Calculated values of surface energy and work function across films with (11-20) faces

This table summarises the surface energy and work function of 14 films with (11-20) faces. Each value comes from a PBEsol calculation run in GPAW 26.7.0.

| crystal | crystal structure | film | surface energy (J/m²) | work function (eV) |
|---|---|---|---|---|
| HgP2(11-20) | P6_3/mmc | 6.6 Å | 0.7 | 4.9 |
| VSe(11-20) | NiAs type | 7.3 Å | 0.8 | 4.4 |
| HfMoN2(11-20) | P-6m2 | 7.3 Å | 2.4 | 4.1 |
| Ga2AuBi3(11-20) | P6/mmm | 10.9 Å | 0.3 | 4.2 |
| Sn2PbS3(11-20) | P-3m1 | 6.1 Å | 0.6 | 4.1 |
| NiSi2(11-20) | P-3m1 | 7.1 Å | 1.3 | 4.6 |
| SrSi2(11-20) | CdI2 type | 4.0 Å | 0.8 | 3.8 |
| TaRu(11-20) | R-3m | 8.7 Å | 2.5 | 4.1 |
| TaNbC2(11-20) | R-3m | 4.7 Å | 3.6 | 4.2 |
| NiCu(11-20) | R-3m | 6.2 Å | 2.4 | 4.7 |
| Al2GaNi2(11-20) | P3m1 | 6.0 Å | 1.8 | 4.7 |
| RhRu(11-20) | R-3m | 4.0 Å | 3.0 | 4.5 |
| LuMg(11-20) | WC type | 9.8 Å | 1.0 | 3.3 |
| B2PN(11-20) | R3m | 13.0 Å | 0.5 | 4.7 |

The highest surface energy in the table belongs to TaNbC2(11-20), at 3.6 J/m², and the lowest to Ga2AuBi3(11-20), at 0.3 J/m². Sorting by surface energy does not bring the work function into any recognisable order.